**Table of volume per atom and transverse speed of sound for crystals that contain nitrogen**

Each of the 14 crystals that contain nitrogen in the table was calculated with PET-OMAD-S in UPET, and the columns give the volume per atom and transverse speed of sound that came out.

| crystal | structure | volume per atom (Å³) | transverse speed of sound (km/s) |
|---|---|---|---|
| YSc3Al3N7 | R3m | 10.35 | 5.651 |
| InAlN2 | P4/nmm | 10.64 | 4.351 |
| Sc3BiN4 | C2/m | 12.47 | 4.105 |
| Sc3GaIn3N7 | R3m | 11.51 | 4.088 |
| Zr4PN3 | Pm-3m | 13.48 | 3.936 |
| HfTiN2 | P-6m2 | 10.34 | 3.821 |
| HfNb2CN2 | P3m1 | 11.01 | 3.740 |
| AlGa3P3N | R3m | 17.55 | 3.660 |
| Ta2WCN2 | Amm2 | 11.25 | 3.559 |
| Zr5HfAl2N2 | Amm2 | 16.96 | 3.301 |
| LaHfN2 | R-3m | 14.10 | 3.039 |
| Al4As2PN | R3m | 18.89 | 2.986 |
| Zr3Si2GeN8 | Pm | 13.50 | 2.786 |
| HfSnN2 | Ima2 | 16.61 | 1.873 |

A smaller volume per atom is usually found in the crystals with a higher transverse speed of sound, although not in every case. The tendency does not hold for AlGa3P3N and Zr3Si2GeN8. The transverse speed of sound of AlGa3P3N is higher, 3.660 km/s compared with 2.786 km/s, but its volume per atom, 17.55 Å³, is larger than that of Zr3Si2GeN8, 13.50 Å³. The highest transverse speed of sound belongs to YSc3Al3N7 (5.651 km/s), the lowest transverse speed of sound to HfSnN2 (1.873 km/s). LaHfN2 and Al4As2PN have almost the same transverse speed of sound, 3.039 km/s and 2.986 km/s, but their volume per atom differs clearly, 14.10 Å³ against 18.89 Å³.